Crystals of space group Pm that contain carbon: volume per atom and lattice parameter b

The entries in the table are the volume per atom and lattice parameter b of 9 crystals of space group Pm that contain carbon, computed with GFN1-xTB in tblite.

<table>
<tr><th>crystal</th><th>volume per atom (Å³)</th><th>b (Å)</th></tr>
<tr><td>SiGe10Sn4C</td><td>23.302</td><td>3.9752</td></tr>
<tr><td>Si8Ge7C</td><td>21.603</td><td>3.9678</td></tr>
<tr><td>Si3Ge3SnC</td><td>20.212</td><td>3.7652</td></tr>
<tr><td>Si2GeC</td><td>16.628</td><td>3.6356</td></tr>
<tr><td>HfSi5C6</td><td>12.020</td><td>3.2265</td></tr>
<tr><td>Si7SnC8</td><td>11.502</td><td>3.1725</td></tr>
<tr><td>HfTi5C3N3</td><td>9.806</td><td>3.0284</td></tr>
<tr><td>HfSi4CN8</td><td>11.030</td><td>2.9464</td></tr>
<tr><td>Si3GeC4</td><td>15.037</td><td>2.6949</td></tr>
</table>

- As a rule, though not always, a crystal with a larger volume per atom also has a larger lattice parameter b.
- The trend does not hold for Si3GeC4 and Si7SnC8. With 15.037 Å³, Si3GeC4 has the larger volume per atom (against 11.502 Å³ for Si7SnC8), but its lattice parameter b is smaller: 2.6949 Å against 3.1725 Å.
- The 5 crystals that contain germanium have a mean lattice parameter b of 3.6077 Å, compared with 3.0934 Å for the rest.